### Calculated density and mean nearest-neighbour distance for crystals of space group P6_3/mmc that contain oxygen

Below are the density and mean nearest-neighbour distance of 7 crystals of space group P6_3/mmc that contain oxygen. Each value was computed with rigid-ion Morse in LAMMPS 22 Jul 2025.

| crystal | density (g/cm³) | mean nearest-neighbour distance (Å) |
|---|---|---|
| ScZn4AlO7 | 5.12 | 1.94 |
| SnO2 | 2.88 | 1.92 |
| CuScO2 | 4.58 | 1.92 |
| AlCuO2 | 5.17 | 1.86 |
| TiO2 | 1.90 | 1.78 |
| GeO2 | 2.78 | 1.72 |
| SiO2 | 1.96 | 1.61 |

With some exceptions, the crystals with higher densities are also those with larger mean nearest-neighbour distances. Compare AlCuO2 (density 5.17 g/cm³, mean nearest-neighbour distance 1.86 Å) with SnO2 (density 2.88 g/cm³, mean nearest-neighbour distance 1.92 Å). The density is higher for AlCuO2, but the mean nearest-neighbour distance is smaller, contrary to the tendency. In the series SiO2 1.96 g/cm³, GeO2 2.78 g/cm³, SnO2 2.88 g/cm³, one element is replaced at each step by the next element down its group, and the density increases every time. The density ranges from 1.90 g/cm³ for TiO2 to 5.17 g/cm³ for AlCuO2.